# Sheets that contain selenium: electron affinity, minimum direct gap and ionisation energy

The table below gives the electron affinity, minimum direct gap and ionisation energy of 16 sheets that contain selenium. All values were obtained from LDA calculations carried out in VASP 6.6.1. Structural relaxation had been performed separately, using r2SCAN+D3(BJ), before the properties were calculated.

```
crystal	form	electron affinity (eV)	minimum direct gap (eV)	ionisation energy (eV)
As2Se3	single layer	4.668	0.820	5.290
In2TeSe	2 layers	4.356	0.966	5.322
Ga4TeSe3	2 layers	4.248	1.189	5.381
MoSeS	3 layers	4.362	1.443	5.381
Bi2Se3	2 layers	4.647	0.963	5.531
WSeS	single layer	3.935	1.702	5.638
GaSe	2 layers	4.258	1.448	5.646
AgBiP2Se6	2 layers	4.376	1.396	5.673
In2SeS	3 layers	4.285	1.556	5.763
GaIn2Se3	2 layers	4.746	1.105	5.782
Sn3TeSe8	single layer	5.474	0.912	5.816
In4Se3S	2 layers	4.884	1.080	5.915
ZrHf3Se3S5	2 layers	5.522	0.655	6.072
SnSeS	2 layers	5.538	0.941	6.291
Zr3Se2S4	single layer	5.479	1.360	6.314
Sn2SeS3	single layer	5.532	0.938	6.396
```

In general, the electron affinity tends to be smaller where the minimum direct gap is larger. Zr3Se2S4 and Bi2Se3 depart from this pattern: with 1.360 eV against 0.963 eV, Zr3Se2S4 has the larger minimum direct gap, yet its electron affinity of 5.479 eV is larger than the 4.647 eV found for Bi2Se3.

MoSeS also departs from the trend when compared with Ga4TeSe3, as it combines a larger minimum direct gap (1.443 eV versus 1.189 eV) with a larger electron affinity (4.362 eV versus 4.248 eV). Averaged over the 3 crystals that contain tin, the minimum direct gap is 0.930 eV. For the other crystals the mean is 1.206 eV.